**Crystals of space group Cmmm that contain silicon: Fermi velocity and density of states near the Fermi level**

For 6 crystals of space group Cmmm that contain silicon we tabulate the Fermi velocity and density of states near the Fermi level. These are computed results, obtained with SCAN using VASP 6.6.1. Structural relaxation was carried out earlier with PBEsol and not repeated for these calculations. The mean atomic mass in the table is not a calculated result. It follows directly from the chemical formula.

```
crystal,mean atomic mass (u),mean Fermi velocity (×10⁵ m/s),DOS within 0.2 eV of the Fermi level (states/eV per atom)
VSi,39.5,4.766,0.65
TiSi,38.0,5.018,0.51
NbSi,60.5,7.450,0.50
ZrSi,59.7,4.981,0.41
TaSi,104.5,8.629,0.40
HfSi,103.3,5.566,0.38
```

Of the crystals listed, VSi has the highest density of states near the Fermi level (0.65 states/eV per atom) and HfSi the lowest (0.38 states/eV per atom). The density of states near the Fermi level and the mean atomic mass tend to move in opposite directions: a higher density of states near the Fermi level mostly goes with a lower mean atomic mass. One case running against this is VSi, whose density of states near the Fermi level (0.65 states/eV per atom) exceeds that of TiSi (0.51 states/eV per atom) while its mean atomic mass (39.5 u) is higher than that of TiSi (38.0 u). Down the group, the density of states near the Fermi level falls steadily: TiSi 0.51 states/eV per atom, ZrSi 0.41 states/eV per atom, HfSi 0.38 states/eV per atom.